For 10 crystals of space group Cm, bulk modulus and shear modulus were calculated with PET-OMat-S using UPET 0.3.1. The results are listed below.

\begin{tabular}{lrr}
\hline
crystal & bulk modulus (GPa) & shear modulus (GPa) \\
\hline
Zr2Hf4C5N & 232 & 171.7 \\
Zr2Hf4CN5 & 242 & 143.7 \\
Nb3W3C5 & 211 & 141.4 \\
Ta2Nb2Sb3As4P & 113 & 70.0 \\
Si8Ge3Sn & 74 & 49.5 \\
Al6SbAs5 & 65 & 37.6 \\
Al2Sb6PN7 & 65 & 29.2 \\
Al4InSb5 & 46 & 25.1 \\
Zn3Cd3Te5Se & 39 & 16.8 \\
Mg4In8SbAs3 & 31 & 7.0 \\
\hline
\end{tabular}

In most pairs of crystals, the one with the higher bulk modulus also has the higher shear modulus. Zr2Hf4CN5 and Zr2Hf4C5N run against this tendency. Zr2Hf4CN5 has the higher bulk modulus, 242 GPa against 232 GPa, yet its shear modulus is lower: 143.7 GPa against 171.7 GPa.

Values of shear modulus range from 7.0 GPa for Mg4In8SbAs3 to 171.7 GPa for Zr2Hf4C5N. Of the crystals, 3 contain carbon. Their shear modulus averages 152.3 GPa, against 33.6 GPa for the remainder.

Not every crystal here is known to be makeable, since calculations of this kind do not show that. Some exist only on paper.